For 9 crystals that contain sulfur I ran PBEsol calculations in the unnamed plane-wave code to get the density, effective hole mass and mean nearest-neighbour distance. The values are in the table.

\begin{tabular}{lrrr}
\hline
crystal & density (g/cm³) & hole mass (mₑ) & mean nearest-neighbour distance (Å) \\
\hline
LiNbS3 (R3c) & 3.5 & 0.6 & 2.3598 \\
MgZn5S6 (Pmm2) & 3.8 & 0.4 & 2.3288 \\
Au2SeC2SN2 (Pm) & 4.9 & 0.9 & 1.5198 \\
Zn3PbS4 (P3m1) & 5.0 & 0.6 & 2.3774 \\
Zn2CdHgSe2S2 (Pm) & 5.9 & 0.1 & 2.4174 \\
ZnCd2HgS4 (Cm) & 5.9 & 0.5 & 2.4189 \\
BeHg2S3 (Imm2) & 6.7 & 0.2 & 2.2461 \\
AuBiS2 (P-6m2) & 7.1 & 0.5 & 2.3967 \\
PdPtTeSeS2 (P1) & 7.3 & 1.2 & 2.3371 \\
\hline
\end{tabular}

Sorting by the mean nearest-neighbour distance does not bring the density into any recognisable order. Similar mean nearest-neighbour distance, different density: MgZn5S6 has 2.3288 Å and 3.8 g/cm³, PdPtTeSeS2 has 2.3371 Å and 7.3 g/cm³.